The values in the table were not taken from experiment but calculated with PET-OMat-S in UPET 0.3.1: they gave the mean nearest-neighbour distance and surface energy of 11 films that contain nickel.

| crystal | crystal structure | film | mean nearest-neighbour distance (Å) | surface energy (J/m²) |
|---|---|---|---|---|
| La2InNi2(100) | P4/mbm | 11.3 Å | 2.732 | 0.950 |
| NiAg2Pd(110) | Pmmm | 6.9 Å | 2.652 | 1.032 |
| NiPdGe2(010) | Pmc2_1 | 6.0 Å | 2.440 | 1.256 |
| Al3NiCu2(10-10) | P-3m1 | 7.1 Å | 2.481 | 1.293 |
| LuAlNiRe(110) | F-43m | 6.7 Å | 2.626 | 1.331 |
| TiNiSi2(100) | Pmn2_1 | 7.6 Å | 2.406 | 1.403 |
| Ni2PtSi4(11-20) | R-3m | 7.3 Å | 2.302 | 1.406 |
| AlNiCu(010) | Imm2 | 8.3 Å | 2.453 | 1.899 |
| CoNi2(0001) | CdI2 type | 6.0 Å | 2.452 | 1.913 |
| BeFeNiSi(110) | F-43m | 3.8 Å | 2.297 | 2.072 |
| FeNiB2(010) | Amm2 | 5.8 Å | 1.916 | 2.833 |

When the crystals were compared by surface energy and by mean nearest-neighbour distance, a higher surface energy was mostly matched by a smaller mean nearest-neighbour distance. One exception was LuAlNiRe(110). Its surface energy of 1.331 J/m² was higher than the 1.256 J/m² of NiPdGe2(010), but its mean nearest-neighbour distance of 2.626 Å was larger than the 2.440 Å of NiPdGe2(010).